Volume per atom and density for a set of crystals of two elements

The entries in the table are the volume per atom and density of 8 crystals of two elements, computed with rSCAN in VASP 6.6.1. The column with the mean atomic mass is taken from the formula of each crystal rather than computed.

```
crystal    structure  mean atomic mass (u)  volume per atom (Å³)  density (g/cm³)
PtP2            Pa-3                 85.68                 15.63              9.1
AlPb          P4/mmm                117.09                 24.90              7.8
GeC        rock salt                 42.32                 10.16              6.9
SnSe       CsCl type                 98.84                 24.50              6.7
Zr3C            R-3c                 71.42                 18.99              6.2
GeSn     zinc blende                 95.67                 28.87              5.5
CdS           P6_3mc                 72.23                 25.43              4.7
YMg        CsCl type                 56.61                 27.61              3.4
```

The density ranges from 3.4 g/cm³ for YMg to 9.1 g/cm³ for PtP2. Crystals with a larger volume per atom tend to have a lower density, although the trend is not without exceptions. An exception is found in AlPb and Zr3C, where the crystal with the larger volume per atom, AlPb (24.90 Å³ against 18.99 Å³), has the higher density, 7.8 g/cm³ against 6.2 g/cm³. We find AlPb to be denser than Zr3C even though each of its atoms occupies more room. Its atoms are heavier on average (117.09 u against 71.42 u), and since density is the mean atomic mass over the volume per atom, this is enough to explain the result.